## Band gap and net spin moment per atom for a set of crystals of three elements

We report the band gap and net spin moment per atom of 13 crystals of three elements, calculated at the LDA+U level with VASP. Prior to these calculations, the geometries were relaxed using PBE. No calculation enters the mean atomic mass, which is fixed by the formula.

| crystal | mean atomic mass (u) | band gap (eV) | net moment per atom (μB) |
|---|---|---|---|
| LiErTa (P6_3/mmc) | 118.38 | 0.0 | 0.9 |
| GdGeSn (I-4m2) | 116.20 | 0.0 | 2.4 |
| SrEu3O4 (Pm-3m) | 75.94 | 0.0 | 2.6 |
| Nd2Hf2O7 (Fd-3m) | 68.86 | 3.6 | 0.5 |
| NaGdO2 (I4_1/amd) | 53.06 | 3.4 | 1.8 |
| TiTaO4 (P2_1/c) | 48.80 | 0.0 | 0.2 |
| SrCo3O4 (Pm-3m) | 41.05 | 0.0 | 1.1 |
| ZnCoO2 (P3m1) | 39.08 | 0.8 | 0.8 |
| VAsO4 (Cmcm) | 31.64 | 1.3 | 0.3 |
| NaNiO2 (C2/m) | 28.42 | 0.7 | 0.0 |
| NaCrO2 (C2/m) | 26.75 | 2.7 | 0.0 |
| FeSO4 (Cmcm) | 25.32 | 3.8 | 0.7 |
| VPO4 (Cmcm) | 24.32 | 1.4 | 0.3 |

A larger net spin moment per atom mostly goes with a higher mean atomic mass, though not in every case. This does not hold for FeSO4 and TiTaO4: FeSO4 has the larger net spin moment per atom (0.7 μB against 0.2 μB), but its mean atomic mass is lower (25.32 u against 48.80 u).